### Crystals of space group R3m: band gaps

Using LAK as implemented in VASP 6.6.1, we obtain the band gaps of 10 crystals of space group R3m, shown in the table. The structures come from a prior relaxation with r2SCAN. The mean atomic mass is fixed by the formula and needs no calculation.

| crystal | mean atomic mass (u) | band gap (eV) |
|---|---|---|
| In5AsP3N | 75.6 | 0.00 |
| ZrMoSiC | 56.8 | 0.00 |
| HgCdSe2 | 117.7 | 0.27 |
| HgPbS2 | 118.0 | 1.40 |
| ZrTiSn2O6 | 47.3 | 2.37 |
| MgAlIn3CdS8 | 54.6 | 2.58 |
| NaBrO3 | 30.2 | 4.03 |
| KBrO3 | 33.4 | 4.20 |
| LiBrO3 | 27.0 | 4.31 |
| AlN | 20.5 | 4.91 |

A higher mean atomic mass largely goes together with a smaller band gap, though not for every pair of crystals. HgPbS2 departs from this trend: its mean atomic mass is higher than that of ZrMoSiC (118.0 u against 56.8 u), yet its band gap is larger (1.40 eV against 0.00 eV). Moving one element down its group gives the series LiBrO3 4.31 eV, NaBrO3 4.03 eV, KBrO3 4.20 eV, but the band gap does not change in one direction. The mean band gap is 4.18 eV among the 3 crystals that contain bromine and 1.65 eV among the others.